Using UPET 0.3.1 at the PET-OMat-S level, we obtain the mean nearest-neighbour distance and elastic constant C12 for 18 crystals that contain cadmium. The table below summarizes them.

```
crystal            mean nearest-neighbour distance (Å)  C12 (GPa)
CdAs2O6 (P-31m)                                  1.921        126
CaCdFe4O8 (R3m)                                  2.019        104
Zn3CdO4 (P-4m2)                                  2.035         66
CdNi3N (Pm-3m)                                   2.085        130
CdSnN2 (P-4m2)                                   2.148         48
CdNiO2 (R-3m)                                    2.202        114
Be4CdSe5 (I-4m2)                                 2.297         22
CdCuGe2P4 (I-4)                                  2.347         62
Zn4CdSe3S2 (R3m)                                 2.430         38
ZnCd2SeS2 (P3m1)                                 2.514         37
Cd3HgTe2S2 (P3m1)                                2.658         34
Cd3CoCu3Ag (P4mm)                                2.675         69
In2CdSe4 (spinel)                                2.725         46
CdSnSeS (R-3m)                                   2.862         43
MgCd3Hg3Te7 (R3m)                                2.864         25
EuCdTeS (R3m)                                    2.924         54
BaCd2Sb2 (P-3m1)                                 3.067         21
Cd7Ge (P4/mmm)                                   3.145         28
```

The table shows a general tendency for the mean nearest-neighbour distance to drop as the elastic constant C12 grows. Compare EuCdTeS with Be4CdSe5. The elastic constant C12 of EuCdTeS is higher (54 GPa against 22 GPa), while its mean nearest-neighbour distance is larger (2.924 Å against 2.297 Å).